## Crystals of space group Pmm2: minimum optical phonon frequency, maximum zone-centre phonon frequency without LO shift, formation energy and mean nearest-neighbour distance

Calculated values, PET-OMAD-S in UPET: minimum optical phonon frequency, maximum zone-centre phonon frequency without LO shift, formation energy and mean nearest-neighbour distance for 8 crystals of space group Pmm2, one row per crystal.

```
crystal    min. optical phonon at Γ (cm⁻¹)  max. phonon at Γ, no LO shift (cm⁻¹)  formation energy (eV/atom)  mean nearest-neighbour distance (Å)
TaGe2Pb                              -78.1                                   264                      0.6849                               2.6467
In4Sb3P                               36.7                                   292                     -0.0841                               2.6892
Al4SbAsP2                             69.9                                   398                     -0.3867                               2.4318
NbWSiGe                               84.2                                   431                     -0.1965                               2.5469
Ti3WSi4                              126.2                                   444                     -0.4750                               2.6094
Si7Ge5                                64.8                                   476                      0.0099                               2.3802
TaMoSnC                              -65.1                                   651                      0.8843                               2.1881
HfSi3Ge3C                             36.1                                   680                      0.0860                               2.1735
```

The formation energy runs from -0.4750 eV/atom for Ti3WSi4 up to 0.8843 eV/atom for TaMoSnC. Where the minimum optical phonon frequency is higher, the formation energy is usually lower. The rule is not strict. NbWSiGe and Al4SbAsP2 do not fit the trend: minimum optical phonon frequency 84.2 cm⁻¹ against 69.9 cm⁻¹, yet formation energy -0.1965 eV/atom against -0.3867 eV/atom, so the formation energy of NbWSiGe is higher. A note on the phonon frequencies: I list imaginary frequencies as negative numbers. Where one appears, the structure is not stable in this form.